Calculated values for point defects in crystals that contain oxygen, gap between filled and empty levels and maximum atomic spin moment

This memo covers 9 point defects in crystals that contain oxygen. Their gap between filled and empty levels and maximum atomic spin moment come from HSE06 calculations run in VASP and are given in the table that follows. Keep in mind that the geometries come from an earlier relaxation with r2SCAN.

```
crystal,crystal structure,defect,gap between filled and empty levels (eV),max. spin moment of an atom (μB)
MgMnO2,P2_1/m,"Mn-on-Mg antisite (site 2 of 2), cell of 32 atoms",3.15,4.523
Y2O3,P-3m1,11.1% As,0.21,0.309
ZrTiPb2O6,Pmm2,8.33% F,1.35,0.862
ScAsO4,I4_1/amd,25% Si,0.83,0.216
MgZnO2,Pm,"Zn vacancy (site 2 of 3), cell of 23 atoms",0.65,0.527
GeO2,rutile,"V-doped, cell of 24 atoms",3.24,1.001
WO3,ReO3 type,"H interstitial, cell of 33 atoms",1.12,0.389
InGaZnO4,R3m,"Cr-doped, cell of 28 atoms",3.14,2.921
Lu2TaNbO8,P2,"Lu vacancy (site 2 of 2), cell of 23 atoms",1.67,0.471
```

The gap between filled and empty levels spans a range from 0.21 eV for Y2O3 with 11.1% As up to 3.24 eV for V-doped GeO2. In most rows, a larger maximum atomic spin moment is paired with a larger gap between filled and empty levels. Treat this as a tendency, not a rule. When the Zn vacancy in MgZnO2 and the H interstitial in WO3 are compared, the tendency is reversed: the Zn vacancy in MgZnO2 has the larger maximum atomic spin moment, 0.527 μB against 0.389 μB, yet its gap between filled and empty levels is smaller, 0.65 eV against 1.12 eV.